The band gaps of 11 crystals of three elements were calculated with B3LYP in VASP 6.6.1, and the results are collected in the following table. The crystal structures used here had been relaxed beforehand with another method, rev-vdW-DF2. Note that the column for the mean atomic mass comes from the formula alone and not from the calculations.

\begin{tabular}{lrrr}
\hline
crystal & structure & mean atomic mass (u) & band gap (eV) \\
\hline
VBO4 & Cmmm & 21.0 & 1.623 \\
NbBO4 & Cmmm & 28.0 & 2.368 \\
MgSnS2 & P-6m2 & 51.8 & 0.812 \\
Sc4Te3S3 & Cm & 65.9 & 1.445 \\
AlInBr4 & C2/m & 76.9 & 3.300 \\
As4Te3S3 & Cm & 77.9 & 1.202 \\
AlTlBr4 & C2/m & 91.8 & 3.830 \\
WTeSe & P6\_3mc & 130.1 & 1.740 \\
WTeSe & Pnma & 130.1 & 1.911 \\
WTeSe & Pnnm & 130.1 & 1.801 \\
Bi2Te2S & R-3m & 141.0 & 0.993 \\
\hline
\end{tabular}

The band gap ranges from 0.812 eV for MgSnS2 up to 3.830 eV for AlTlBr4. In this set of crystals, knowing the band gap tells us little about the mean atomic mass. Averaging the band gap over the 4 crystals that contain sulfur gives 1.113 eV, compared with 2.368 eV for the rest.